Each row of the table is one of 19 point defects in crystals that contain silicon. The columns give the gap between filled and empty levels and defect formation energy. All entries were obtained with PBE in the unnamed code.

```
crystal        crystal structure                                                                        defect  gap between filled and empty levels (eV)  defect formation energy (eV)
ZrHfSi2O8                    I-4                                                  Zr vacancy, cell of 59 atoms                                      0.20                         16.10
Si5GeN8                      I-4                                    Si vacancy (site 1 of 2), cell of 27 atoms                                      0.00                         10.12
SiO2                      P3_221                                                  Si vacancy, cell of 26 atoms                                      0.26                          7.56
ZrHf2Si4SnO16               Immm                                     O vacancy (site 2 of 5), cell of 23 atoms                                      0.86                          5.70
Si2N2O                    Cmc2_1                                                   N vacancy, cell of 39 atoms                                      0.74                          5.29
Si3Ge3N8                      Cc                                     N vacancy (site 8 of 8), cell of 27 atoms                                      0.00                          4.14
SiC                          R3m                                     C vacancy (site 2 of 5), cell of 39 atoms                                      0.27                          4.11
Si2GeO6                       C2                                           Ge-on-Si antisite, cell of 36 atoms                                      4.31                          3.61
SiGe3                         Cm                                    Ge vacancy (site 3 of 9), cell of 35 atoms                                      0.00                          2.86
Si9Ge3N16                     P1                             Ge-on-Si antisite (site 9 of 9), cell of 28 atoms                                      3.66                          2.55
Si5GeSn2                      Cm                                             Si interstitial, cell of 33 atoms                                      0.08                          2.46
SiGe                    wurtzite                                                  Si vacancy, cell of 35 atoms                                      0.00                          2.42
Si7Ge6Sn                     R3m                                    Si vacancy (site 7 of 7), cell of 41 atoms                                      0.00                          2.40
AlCuSiSe4                    I-4                                           Se-on-Si antisite, cell of 35 atoms                                      0.93                          2.39
ZnSiO3                      C2/m                                              H interstitial, cell of 31 atoms                                      0.00                          1.88
Si7Ge4Sn                      Cm                             Sn-on-Si antisite (site 1 of 7), cell of 24 atoms                                      0.21                          0.49
Si3Sn                      P-4m2  Si-on-Sn antisite, +1.6% biaxial strain in the (001) plane, cell of 32 atoms                                      0.40                          0.29
SiGe4SnN8                    R3m                             Si-on-Ge antisite (6-fold site), cell of 28 atoms                                      1.35                         -2.08
Si8Ge3Sn                      Cm                                              O interstitial, cell of 25 atoms                                      0.10                         -2.48
```

The gaps between filled and empty levels and the defect formation energies of these crystals appear unrelated. The 6 crystals that contain oxygen have a mean defect formation energy of 6.69 eV. The others have a mean of 2.28 eV.